Maximum atomic spin moment and gap between filled and empty levels computed for point defects in crystals that contain nitrogen

For this table I ran VASP with LDA on 12 point defects in crystals that contain nitrogen and took their maximum atomic spin moment and gap between filled and empty levels from the output. I should mention that the geometries were relaxed beforehand with PBEsol.

```
crystal,crystal structure,defect,max. spin moment of an atom (μB),gap between filled and empty levels (eV)
Ge2SiN4,Imma,"Ge vacancy (4-fold site), cell of 27 atoms",0.00,0.00
Ge3N4,I-43d,"Al-doped, cell of 28 atoms",0.06,0.00
Si2GeN4,Pm,12.5% Bi,0.17,0.22
AgBC4N4,P-43m,"As-doped, cell of 40 atoms",0.18,0.13
MgSiN2,I-42d,"Mg-on-Si antisite, cell of 32 atoms",0.23,0.00
AlBN2,P3m1,"N vacancy (next to 1 B), cell of 35 atoms",0.23,0.28
ZrSi3Ge2N8,Pm,"N vacancy (site 1 of 8), cell of 41 atoms",0.24,0.02
Li3N,P6/mmm,"Li vacancy (2-fold site), cell of 31 atoms",0.25,0.00
NaNO3,R-3c,25% Ge,0.28,0.00
Si3N4,P6_3/m,"C-doped, cell of 42 atoms",0.34,0.42
Ge5SnN8,Pm,"Ge vacancy (site 1 of 5), cell of 27 atoms",0.64,0.00
SiGe5N8,Pm,"Ge vacancy (site 3 of 5), cell of 27 atoms",0.73,0.00
```

The maximum atomic spin moment ranges from 0.00 μB for the Ge vacancy in Ge2SiN4 up to 0.73 μB for the Ge vacancy in SiGe5N8. There is no pattern I can make out linking maximum atomic spin moment to gap between filled and empty levels for these crystals.